## Fermi velocities: calculated values for crystals of the Cu3Au type that contain tin

For 9 crystals of the Cu3Au type that contain tin, the Fermi velocities were calculated with WC in FLEUR. The results are listed in the table below. All calculations used structures previously relaxed with PBEsol. The mean atomic masses are determined by the formulas, not by the calculations.

<table>
<tr><th>crystal</th><th>mean atomic mass (u)</th><th>mean Fermi velocity (×10⁵ m/s)</th></tr>
<tr><td>Ti3Sn</td><td>65.6</td><td>2.039</td></tr>
<tr><td>Fe3Sn</td><td>71.6</td><td>2.407</td></tr>
<tr><td>Ni3Sn</td><td>73.7</td><td>1.486</td></tr>
<tr><td>Nb3Sn</td><td>99.4</td><td>3.124</td></tr>
<tr><td>CuSn3</td><td>104.9</td><td>8.466</td></tr>
<tr><td>Ag3Sn</td><td>110.6</td><td>11.725</td></tr>
<tr><td>YSn3</td><td>111.3</td><td>7.192</td></tr>
<tr><td>LaSn3</td><td>123.8</td><td>6.221</td></tr>
<tr><td>AuSn3</td><td>138.3</td><td>9.384</td></tr>
</table>

Ag3Sn has the highest Fermi velocity in the table (11.725 ×10⁵ m/s). The lowest Fermi velocity is found for Ni3Sn (1.486 ×10⁵ m/s). As a rule, a higher Fermi velocity goes with a higher mean atomic mass, though not in every case. The tendency does not hold for CuSn3 and LaSn3. The Fermi velocity of CuSn3, 8.466 ×10⁵ m/s, is higher than that of LaSn3, 6.221 ×10⁵ m/s, but its mean atomic mass, 104.9 u, is lower than the 123.8 u of LaSn3.